## Gap between filled and empty levels and maximum shift of a host atom of point defects in crystals that contain germanium

Calculated values of the gap between filled and empty levels and maximum shift of a host atom for 8 point defects in crystals that contain germanium are summarized below. The calculations used GFN1-xTB as implemented in tblite 0.8.0.

| crystal | crystal structure | defect | gap between filled and empty levels (eV) | max. shift of a host atom (Å) |
|---|---|---|---|---|
| Si5Ge3 | R3m | Si-on-Ge antisite (site 3 of 3), cell of 32 atoms | 0.318 | 0.05 |
| SiGe | Pm | Si-on-Ge antisite (site 8 of 8), cell of 32 atoms | 0.134 | 0.05 |
| Si3Ge5 | Cm | Si-on-Ge antisite (site 4 of 10), cell of 32 atoms | 0.090 | 0.05 |
| SiGe5 | Cm | Ge-on-Si antisite, +1.5% biaxial strain in the (11-20) plane, cell of 24 atoms | 0.045 | 0.03 |
| Ge7Sn | Pmn2_1 | Ge-on-Sn antisite, cell of 32 atoms | 0.000 | 0.17 |
| Si3Ge3Sn | Imm2 | Sn vacancy (next to 2 Ge and 2 Si), cell of 27 atoms | 0.000 | 0.28 |
| Si5Ge7 | Cm | Ge vacancy (site 2 of 7), cell of 23 atoms | 0.000 | 0.24 |
| SiGe15 | Pm | Ge vacancy (site 2 of 15), cell of 31 atoms | 0.000 | 0.12 |

In general, the gap between filled and empty levels is smaller where the maximum shift of a host atom is larger, with some exceptions. An example that departs from the trend is the Si-on-Ge antisite in Si5Ge3. Its maximum shift of a host atom of 0.05 Å lies above the 0.03 Å of the Ge-on-Si antisite in SiGe5, yet its gap between filled and empty levels is larger: 0.318 eV against 0.045 eV.